Boron vacancies: defect formation energy, maximum shift of a host atom and outward shift of the neighbours

Listed are 8 boron vacancies with their defect formation energy, maximum shift of a host atom and outward shift of the neighbours, all computed at the PET-OMAD-S level in UPET.

| crystal | crystal structure | defect | defect formation energy (eV) | max. shift of a host atom (Å) | mean outward shift of neighbours (Å) |
|---|---|---|---|---|---|
| YSc3B8 | P6/mmm | B vacancy (site 2 of 2), cell of 23 atoms | 2.8 | 0.25 | 0.21 |
| LaB6 | Pm-3m | B vacancy, cell of 27 atoms | 2.2 | 0.19 | 0.04 |
| MgAlB4 | Immm | B vacancy, cell of 23 atoms | 2.4 | 0.16 | 0.12 |
| TiB | Pnma | B vacancy, cell of 31 atoms | 3.2 | 0.15 | 0.15 |
| OsB2 | Pmmn | B vacancy, cell of 23 atoms | 1.5 | 0.08 | −0.07 |
| BaIr2B2 | I4/mmm | B vacancy, cell of 24 atoms | 1.6 | 0.07 | 0.00 |
| Ti4BS2N | P-3m1 | B vacancy, cell of 31 atoms | 1.5 | 0.05 | 0.05 |
| Ti2TaNbB8 | Pmmm | B vacancy (site 2 of 2), cell of 23 atoms | 1.7 | 0.04 | 0.01 |

The outward shift of the neighbours mostly follows the defect formation energy, being larger in crystals whose defect formation energy is higher. The B vacancy in Ti2TaNbB8 and the B vacancy in Ti4BS2N run against the tendency. The B vacancy in Ti2TaNbB8 has the higher defect formation energy, 1.7 eV against 1.5 eV, yet the smaller outward shift of the neighbours, 0.01 Å against 0.05 Å.

Defect energies are for neutral defects, with atoms exchanged with the pure elements.